**Data set: distance to the site's neighbours and change in volume per atom of point defects in crystals that contain scandium**

The data set covers 11 point defects in crystals that contain scandium. For each of them the distance to the site's neighbours and change in volume per atom were calculated in MACE 0.3.16 with MACE-MPA-0, and the results are listed in the table.

| crystal | crystal structure | defect | mean distance to neighbours (Å) | change in volume (%) |
|---|---|---|---|---|
| YScCo4B4 | P4/mmm | Hf-doped, cell of 40 atoms | 2.79 | -2.65 |
| ScAg | CsCl type | Ta-doped, cell of 32 atoms | 2.96 | -1.39 |
| YSc3B8 | P6/mmm | C-doped, cell of 24 atoms | 1.73 | -1.30 |
| ScTaPb2O6 | Amm2 | Cu-doped, cell of 40 atoms | 2.14 | -0.85 |
| ScTi3N4 | Pm-3m | Al-doped, cell of 32 atoms | 2.09 | -0.46 |
| ScAl2Ga3As6 | P31m | Ti-doped, cell of 36 atoms | 2.48 | 0.14 |
| ScBAs2 | Cm | Cd-doped, cell of 36 atoms | 3.09 | 0.31 |
| Sc3Al2InN6 | P3m1 | Hg-doped, cell of 36 atoms | 2.27 | 1.44 |
| ScS | rock salt | Br-doped, cell of 32 atoms | 2.79 | 1.56 |
| ScIn2Cu3O6 | P-3m1 | Pb-doped, cell of 36 atoms | 2.29 | 1.87 |
| LaScSi2O7 | C2 | 14.3% N | 1.69 | 1.95 |

No clear trend connects the change in volume per atom with the distance to the site's neighbours here. The distance to the site's neighbours is largest for Cd-doped ScBAs2, with 3.09 Å, and smallest for LaScSi2O7 with 14.3% N, with 1.69 Å.